Calculated mean nearest-neighbour distances for 11 crystals that contain antimony follow. Method: PET-MAD-S 1.6, program: UPET. The mean atomic mass column comes from the chemical formula, not from the calculations.

| crystal | mean atomic mass (u) | mean nearest-neighbour distance (Å) |
|---|---|---|
| BiSb (R3m) | 165 | 2.9885 |
| LaPd2Sb2 (P4/nmm) | 119 | 2.8024 |
| CdAg4Sb2 (R-3m) | 112 | 2.8922 |
| Ga3In2Sb5 (Imm2) | 105 | 2.6923 |
| Ga5InSb4As2 (P3m1) | 92 | 2.5704 |
| Al2GaIn5Sb2As6 (Pm) | 87 | 2.5765 |
| SnBiSbS4 (I-4m2) | 83 | 2.7753 |
| Al4GaSb5 (Imm2) | 79 | 2.6723 |
| Zn3SbN (Pm-3m) | 66 | 2.2969 |
| Sb2O5 (P2_1/c) | 46 | 1.9434 |
| AlBSbN (Pmm2) | 43 | 1.8934 |

A larger mean nearest-neighbour distance generally goes with a higher mean atomic mass, though not in every case. SnBiSbS4 and Ga5InSb4As2 go against this tendency. SnBiSbS4 has the larger mean nearest-neighbour distance (2.7753 Å against 2.5704 Å), yet its mean atomic mass is lower: 83 u against 92 u. Of all entries, BiSb shows the largest mean nearest-neighbour distance (2.9885 Å) and AlBSbN the smallest (1.8934 Å).

Whether all of these crystals can be made is not settled by calculations of this kind. Some are known only on paper.